### Table of mean nearest-neighbour distance and product of resistivity and mean free path: crystals of space group Imm2 that contain titanium

The table below gives the mean nearest-neighbour distance and product of resistivity and mean free path of 9 crystals of space group Imm2 that contain titanium. All values were calculated with PBE in VASP.

```
crystal   mean nearest-neighbour distance (Å)  resistivity × mean free path (×10⁻¹⁶ Ω m²)
TiAl2Cu                                  2.66                                         9.0
Hf3Ti                                    3.05                                        13.9
TiTaWC3                                  2.18                                         8.3
HfTi3                                    2.92                                        12.6
Ti3Ag                                    2.80                                        13.1
ZrTi3                                    2.93                                        12.7
Zr3Ti                                    3.07                                        13.4
Hf2TiCN2                                 2.22                                         9.7
TiAl3                                    2.80                                        13.5
```

If one sorts the crystals by product of resistivity and mean free path, the mean nearest-neighbour distance mostly increases along with it: a larger product of resistivity and mean free path tends to come with a larger mean nearest-neighbour distance. The tendency does not hold for TiAl3 and ZrTi3. With 13.5 ×10⁻¹⁶ Ω m² against 12.7 ×10⁻¹⁶ Ω m², TiAl3 has the larger product of resistivity and mean free path, but with 2.80 Å against 2.93 Å, its mean nearest-neighbour distance is smaller. The mean nearest-neighbour distance ranges from 2.18 Å for TiTaWC3 to 3.07 Å for Zr3Ti.